### Properties of crystals that contain oxygen: net spin moments per atom

Listed here are net spin moments per atom for 13 crystals that contain oxygen. The values were obtained from calculations with LDA in FLEUR. The crystal structures had been relaxed beforehand with PBEsol. Values of mean atomic mass are taken from the formula and were not calculated.

```
crystal	structure	net moment per atom (μB)	mean atomic mass (u)
GdScO3	P3m1	1.40	50
Zn2CuO3	I4/mmm	0.00	40
InCuSn2O6	Pmm2	0.00	51
Fe3O4	Fd-3m	0.86	33
NiO	R-3m	0.00	37
Gd2O3	P-3m1	2.80	72
Sr2RuSnO6	I4/m	0.20	49
Ba2MnWO6	Fm-3m	0.48	61
Ni2CuO3	C2/m	0.05	38
HfTiTa2O8	I4/mmm	0.15	60
FeO	rock salt	1.98	36
Nb2CoO6	P4_2/mnm	0.33	38
HfVO4	R-3m	0.17	49
```

Across the table, the mean atomic mass shows no clear dependence on the net spin moment per atom.